Using FLEUR with PBEsol, the densities of states near the Fermi level were computed for 8 crystals of space group Cm. The table below summarises the results. These calculations were based on structures that had earlier been relaxed with PBE. The column of mean atomic mass followed from the formula alone and was not part of the calculated results.

| crystal | mean atomic mass (u) | DOS within 0.2 eV of the Fermi level (states/eV per atom) |
|---|---|---|
| Ni3Cu2Sn2 | 77.2 | 0.63 |
| GaInSb2 | 107.0 | 0.42 |
| Bi2SeC | 127.2 | 0.12 |
| Bi2TeC | 139.4 | 0.16 |
| SrHfSb6 | 124.6 | 0.48 |
| YNb | 90.9 | 1.35 |
| Ta3WC2N2 | 97.3 | 0.39 |
| Ga2Ge2Te5 | 102.5 | 0.31 |

The highest density of states near the Fermi level in the table was that of YNb (1.35 states/eV per atom), and the lowest was that of Bi2SeC (0.12 states/eV per atom). The density of states near the Fermi level and the mean atomic mass generally moved in opposite directions: a higher density of states near the Fermi level mostly went with a lower mean atomic mass. One exception was SrHfSb6, whose density of states near the Fermi level of 0.48 states/eV per atom was higher than the 0.39 states/eV per atom of Ta3WC2N2, while its mean atomic mass, 124.6 u, was higher than that of Ta3WC2N2, 97.3 u. The 3 crystals that contain carbon had a mean density of states near the Fermi level of 0.22 states/eV per atom, compared with 0.64 states/eV per atom for the others.